### Crystals that contain magnesium: elastic constant C12, elastic constant C11 and shear modulus

The table lists the elastic constant C12, elastic constant C11 and shear modulus of 6 crystals that contain magnesium, calculated with r2SCAN+D4 in the unnamed code.

\begin{tabular}{lrrrr}
\hline
crystal & structure & C12 (GPa) & C11 (GPa) & shear modulus (GPa) \\
\hline
CaMg2N2 & P-3m1 & 66.0 & 236 & 84 \\
MgHg3S4 & P3m1 & 52.7 & 81 & 15 \\
Mg3Zn2CdSe6 & P31m & 45.7 & 84 & 20 \\
CaMg2As2 & P-3m1 & 36.3 & 115 & 42 \\
CaMg2Sb2 & P-3m1 & 30.0 & 89 & 30 \\
CaMg2Bi2 & P-3m1 & 26.5 & 78 & 27 \\
\hline
\end{tabular}

The highest shear modulus belongs to CaMg2N2 (84 GPa), the lowest to MgHg3S4 (15 GPa). Where the elastic constant C11 is higher, the shear modulus tends to be higher too. The trend fails for MgHg3S4 against CaMg2Bi2. With the higher elastic constant C11 (81 GPa against 78 GPa), MgHg3S4 has the lower shear modulus (15 GPa against 27 GPa).